We calculated formation energy and effective electron mass for 12 crystals that contain germanium with PBE in GPAW, and the results are collected in the table below.

```json
[
  {"crystal": "SiGeC14 (Imm2)", "formation energy (eV/atom)": 0.57, "electron mass (mₑ)": 0.64},
  {"crystal": "GePSe3 (P2_1/c)", "formation energy (eV/atom)": -0.14, "electron mass (mₑ)": 0.74},
  {"crystal": "K4Na4Si3GeAs8 (C2)", "formation energy (eV/atom)": -0.37, "electron mass (mₑ)": 0.92},
  {"crystal": "TiGeSn2Se8 (P-4)", "formation energy (eV/atom)": -0.44, "electron mass (mₑ)": 0.85},
  {"crystal": "GeO2 (P6_222)", "formation energy (eV/atom)": -1.49, "electron mass (mₑ)": 0.38},
  {"crystal": "SiGeSn2O8 (Cmm2)", "formation energy (eV/atom)": -1.78, "electron mass (mₑ)": 0.21},
  {"crystal": "Mg2Zn2Ge3SnO12 (R3)", "formation energy (eV/atom)": -1.80, "electron mass (mₑ)": 0.26},
  {"crystal": "Si2GeCO8 (P3)", "formation energy (eV/atom)": -1.90, "electron mass (mₑ)": 0.84},
  {"crystal": "HfGe2SnO8 (I-4m2)", "formation energy (eV/atom)": -2.00, "electron mass (mₑ)": 0.28},
  {"crystal": "Si2GeSnO8 (P3)", "formation energy (eV/atom)": -2.04, "electron mass (mₑ)": 0.58},
  {"crystal": "Sr2Si2GeO8 (P4bm)", "formation energy (eV/atom)": -2.57, "electron mass (mₑ)": 0.42},
  {"crystal": "BaZr2GeO6 (Pmm2)", "formation energy (eV/atom)": -2.81, "electron mass (mₑ)": 1.02}
]
```

We could not find any clear link between effective electron mass and formation energy in these results.

Whether all of these crystals can be made is not something these calculations reveal, and some of them have only been described on paper.